### Calculated change in volume per atom, distance to the site's neighbours and maximum gap near the Fermi level of zinc-doped crystals

For 12 zinc-doped crystals, the table gives the change in volume per atom, distance to the site's neighbours and maximum gap near the Fermi level. These are calculated values, obtained with r2SCAN+D3(BJ) in the unnamed code.

\begin{tabular}{lrrrrr}
\hline
crystal & crystal structure & defect & change in volume (\%) & mean distance to neighbours (Å) & max. gap near the Fermi level (eV) \\
\hline
InSe & R3m & Zn-doped, cell of 28 atoms & -3.5 & 2.7984 & 0.29 \\
GaInCuAgSe4 & I-4 & Zn-doped, cell of 32 atoms & -1.7 & 2.4590 & 0.53 \\
Ga4Te3S & Cm & Zn-doped, cell of 32 atoms & -1.3 & 2.5568 & 0.76 \\
AlIn3N4 & Pm & Zn-doped, cell of 32 atoms & 0.9 & 2.0762 & 0.76 \\
BP & wurtzite & Zn-doped, cell of 72 atoms & 1.5 & 2.1701 & 0.89 \\
Al8Se5S3 & P3m1 & Zn-doped, cell of 48 atoms & -0.7 & 2.4398 & 0.93 \\
GaInP2 & R3m & Zn-doped, cell of 28 atoms & -2.2 & 2.3401 & 1.26 \\
In2CdO4 & spinel & Zn-doped, cell of 56 atoms & -0.9 & 2.0961 & 1.28 \\
GeS2 & P4\_2/nmc & Zn-doped, cell of 24 atoms & -0.7 & 2.2869 & 1.47 \\
LaGaSe2O & Pca2\_1 & Zn-doped, cell of 40 atoms & -0.6 & 2.4342 & 2.01 \\
TiAl2O5 & Cmcm & Zn-doped, cell of 48 atoms & 1.2 & 2.0221 & 3.04 \\
YAlO3 & R32 & Zn-doped, cell of 40 atoms & 1.5 & 2.1850 & 4.71 \\
\hline
\end{tabular}

- For the 4 entries that contain aluminium, the change in volume per atom averages 0.7 %. For all other entries the average is −1.2 %.
- There is a general tendency for a larger distance to the site's neighbours to go with a smaller change in volume per atom. Do not expect it to hold for every pair.
- Compare Zn-doped LaGaSe2O with Zn-doped In2CdO4. The distance to the site's neighbours is 2.4342 Å for Zn-doped LaGaSe2O and 2.0961 Å for Zn-doped In2CdO4, so Zn-doped LaGaSe2O has the larger distance to the site's neighbours. Even so, its change in volume per atom is larger: −0.6 % against −0.9 %.
- There is also an exception in Zn-doped YAlO3 relative to Zn-doped AlIn3N4. Its distance to the site's neighbours of 2.1850 Å is larger than the 2.0762 Å of Zn-doped AlIn3N4, but its change in volume per atom of 1.5 % is larger than Zn-doped AlIn3N4's 0.9 %.